For 18 point defects in crystals that contain aluminium, this entry gives maximum gap near the Fermi level, change in volume per atom and distance to the site's neighbours as obtained from PBEsol calculations in GPAW 26.7.0.

| crystal | crystal structure | defect | max. gap near the Fermi level (eV) | change in volume (%) | mean distance to neighbours (Å) |
|---|---|---|---|---|---|
| MgAl2O4 | R3m | 25% Ge | 2.237 | 5.696 | 2.07 |
| HfTiAl4O10 | Amm2 | 10% N | 2.343 | 0.328 | 2.09 |
| Al2CdS4 | I-4 | 10% Si | 2.630 | 1.320 | 2.15 |
| AlAgO2 | P6_3/mmc | Pb-doped, cell of 32 atoms | 0.531 | 6.333 | 2.16 |
| VAlC2 | R3m | Pb-doped, cell of 28 atoms | 0.812 | 2.925 | 2.22 |
| Al4C3 | R-3m | Hg-doped, cell of 28 atoms | 0.526 | 3.316 | 2.24 |
| AlBAs2 | P-4m2 | 8.33% Si | 0.228 | -0.518 | 2.35 |
| Al6As5P | Pm | Zn-doped, cell of 24 atoms | 1.151 | -0.362 | 2.41 |
| Al2BP3 | P3m1 | Cd-doped, cell of 24 atoms | 0.401 | 0.731 | 2.45 |
| Al3As2P | Imm2 | Ge-doped, cell of 30 atoms | 1.289 | 0.208 | 2.46 |
| Al2InP3 | P3m1 | Cd-doped, cell of 24 atoms | 1.021 | -0.537 | 2.50 |
| Al2AsP | R3m | Se-doped, cell of 52 atoms | 1.278 | -0.280 | 2.52 |
| AlInP2 | P3m1 | Hg-doped, cell of 36 atoms | 1.451 | 0.849 | 2.54 |
| Al3In2As5 | Imm2 | 10% Ge | 0.358 | 0.257 | 2.54 |
| AlIn2AsP2 | I-4m2 | Ge-doped, cell of 30 atoms | 0.749 | 0.133 | 2.57 |
| AlAs | zinc blende | Cd-doped, cell of 32 atoms | 1.285 | 1.031 | 2.59 |
| Al3InP4 | P-4m2 | Pb-doped, cell of 32 atoms | 0.871 | 1.185 | 2.67 |
| ScAl2InS6 | R3 | 25% Hg | 1.663 | 3.551 | 2.69 |

In this set the maximum gap near the Fermi level is largest for Al2CdS4 with 10% Si (2.630 eV) and smallest for AlBAs2 with 8.33% Si (0.228 eV). In this set, the maximum gap near the Fermi level does not follow the change in volume per atom in any recognizable way. Split by whether they contain oxygen, the crystals give mean maximum gaps near the Fermi level of 1.704 eV for the 3 that do and 1.048 eV for the others.